### Sheets that contain sulfur: minimum direct gap and ionisation energy

Below are 11 sheets that contain sulfur with their minimum direct gap and ionisation energy. Each value was calculated in VASP with SCAN. Structure relaxation was done with PBE+D3(BJ) prior to the calculations listed here.

```
crystal,form,minimum direct gap (eV),ionisation energy (eV)
Sb6Te8S,2 layers,0.495,4.85
ZrHf2S6,2 layers,1.511,6.67
Bi2Sb2Te3S3,2 layers,0.534,5.32
Sb2S3,2 layers,1.251,6.06
SnS2,single layer,2.134,7.08
PtS2,4 layers,1.239,5.49
WMoS4,single layer,1.892,6.02
ZrS2,2 layers,1.982,6.71
HfS2,4 layers,2.173,6.60
MoS2,3 layers,1.822,5.52
WS3,3 layers,1.194,6.05
```

In most cases, the ionisation energy is higher where the minimum direct gap is larger. This is a tendency, not a rule. One exception is WMoS4. It has a larger minimum direct gap than ZrHf2S6 (1.892 eV against 1.511 eV), but its ionisation energy is lower (6.02 eV against 6.67 eV).

Mean ionisation energy: 5.41 eV for the 3 crystals that contain antimony, 6.27 eV for the others. SnS2 has the highest ionisation energy in the table, 7.08 eV. Sb6Te8S has the lowest ionisation energy, 4.85 eV.